### Young's modulus, density and elastic constant C12 for crystals of four elements

This table holds calculated Young's modulus, density and elastic constant C12 for 16 crystals of four elements. The method was PET-OMat-S, and the program was UPET. The column of mean atomic mass needs no calculation. The formula fixes it.

| crystal | Young's modulus (GPa) | density (g/cm³) | mean atomic mass (u) | C12 (GPa) |
|---|---|---|---|---|
| Hf2AlAsTe2 (P-4m2) | 91.89 | 8.7 | 119.0 | 58.40 |
| ZrHfNbN3 (I4mm) | 324.62 | 9.6 | 67.4 | 242.78 |
| MgZn3CdTe5 (R3m) | 43.39 | 5.1 | 97.1 | 29.07 |
| Na4SrSe2I2 (P4/mmm) | 15.54 | 3.0 | 65.7 | 15.16 |
| ZrSi4GeN8 (I-4) | 207.77 | 4.2 | 27.7 | 215.87 |
| TiTa8AlC6 (P-6m2) | 293.04 | 12.7 | 99.7 | 150.33 |
| CoNiSiSn (P4mm) | 99.87 | 7.8 | 66.1 | 148.83 |
| GaIn2B2P5 (R3m) | 102.65 | 4.2 | 47.6 | 42.93 |
| Nb2VSi5Ge (I4mm) | 243.81 | 5.7 | 50.0 | 144.67 |
| AlGa2BAs4 (R3m) | 106.07 | 4.7 | 59.6 | 41.01 |
| TaNbGa2N4 (P-6m2) | 417.09 | 9.4 | 58.7 | 159.04 |
| TiAlNiCu (P4mm) | 85.10 | 6.2 | 49.3 | 134.49 |
| TiAl5AgMo (P4/mmm) | 164.96 | 5.1 | 48.3 | 100.55 |
| SrYFe2O5 (P4/mmm) | 145.28 | 5.3 | 40.9 | 147.41 |
| Y3AlInN5 (R3m) | 188.64 | 6.1 | 47.9 | 126.67 |
| AlIn2SbAs4 (P3m1) | 30.88 | 4.8 | 84.8 | 56.01 |

A higher Young's modulus usually goes with a higher elastic constant C12 in this table. The trend fails for AlGa2BAs4 against TiAlNiCu. Young's modulus: 106.07 GPa and 85.10 GPa. Elastic constant C12: 41.01 GPa and 134.49 GPa. The elastic constant C12 of AlGa2BAs4 is lower despite the higher Young's modulus. Likewise, TiAl5AgMo does not follow the tendency when set against CoNiSiSn. Its Young's modulus is 164.96 GPa, while CoNiSiSn has 99.87 GPa. So TiAl5AgMo has the higher Young's modulus. Its elastic constant C12 of 100.55 GPa is still lower than the 148.83 GPa of CoNiSiSn. Of all entries, TaNbGa2N4 shows the highest Young's modulus, 417.09 GPa. At the other end is Na4SrSe2I2, with 15.54 GPa.